This table holds calculated maximum atomic spin moment and band gap on the k-point mesh for 8 crystals of space group Pmmn that contain oxygen. The method is PBE+U, and the program is VASP 6.6.1. Gaps under 0.1 eV are given as zero.

| crystal | max. spin moment of an atom (μB) | gap on the k-point mesh (eV) |
|---|---|---|
| K3Cr2Co2O8 | 2.85 | 0.0 |
| BaCrNiO4 | 2.72 | 0.0 |
| NaCr4AgO8 | 2.94 | 0.3 |
| CsCrCoO4 | 2.13 | 0.5 |
| KNaMn4O8 | 3.88 | 0.5 |
| BaFeRhO4 | 4.26 | 0.9 |
| RbLi2MnO3 | 3.73 | 1.1 |
| Na5GdO4 | 6.86 | 2.1 |

The largest maximum atomic spin moment belongs to Na5GdO4 (6.86 μB), the smallest to CsCrCoO4 (2.13 μB). As band gap on the k-point mesh rises, maximum atomic spin moment mostly rises too.

Compare CsCrCoO4 with K3Cr2Co2O8. With 0.5 eV, CsCrCoO4 has the larger band gap on the k-point mesh (against 0.0 eV), yet its maximum atomic spin moment of 2.13 μB is smaller than the 2.85 μB of K3Cr2Co2O8. Averaged over the 4 crystals that contain chromium, the maximum atomic spin moment is 2.66 μB. Over the remaining crystals it is 4.68 μB.